Results for crystals of three elements: density and mean nearest-neighbour distance

For 15 crystals of three elements, the density and mean nearest-neighbour distance were calculated with PET-OMAD-S using UPET, and the results are collected in the table below. Unlike the other columns, the mean atomic mass was not calculated. It is fixed by the formula of each crystal.

```
crystal             mean atomic mass (u)  density (g/cm³)  mean nearest-neighbour distance (Å)
PdPtTe4 (P2_1/c)                  135.32              9.4                               2.7167
ZrHf3Mo8 (R3m)                    116.19             11.0                               2.8024
La4AsP3 (Pm-3m)                    90.44              5.5                               3.0192
Ga3Sb2As (P3m1)                    87.94              5.5                               2.5477
NaLiTe2 (P6_3/mmc)                 71.28              4.3                               2.9931
NbW3O8 (P2/m)                      64.37              9.6                               1.9732
TiTaC2 (R-3m)                      63.21             10.1                               2.1772
Nb6BC3 (Amm2)                      60.43              8.4                               2.2510
SiGe6C (P3m1)                      59.48              5.1                               2.2588
NbSnC2 (P-3m1)                     58.91              6.8                               2.1220
Zr3Ti2N5 (R-3m)                    43.94              6.8                               2.1994
K2GeF6 (P-3m1)                     29.42              3.4                               2.0463
Sc2PC2 (I4/mmm)                    28.98              3.9                               1.9240
Al4AsN3 (P-43m)                    28.11              3.6                               2.0132
MgBe2P2 (P-3m1)                    20.86              2.5                               2.2877
```

As the mean nearest-neighbour distance becomes larger, the mean atomic mass mostly becomes higher too, with some exceptions. MgBe2P2 and NbW3O8 go against this tendency. The mean nearest-neighbour distance is larger for MgBe2P2 (2.2877 Å) than for NbW3O8 (1.9732 Å), whereas the mean atomic mass of MgBe2P2, 20.86 u, is lower than that of NbW3O8, 64.37 u. Of the crystals in the table, La4AsP3 has the largest mean nearest-neighbour distance (3.0192 Å) and Sc2PC2 the smallest mean nearest-neighbour distance (1.9240 Å).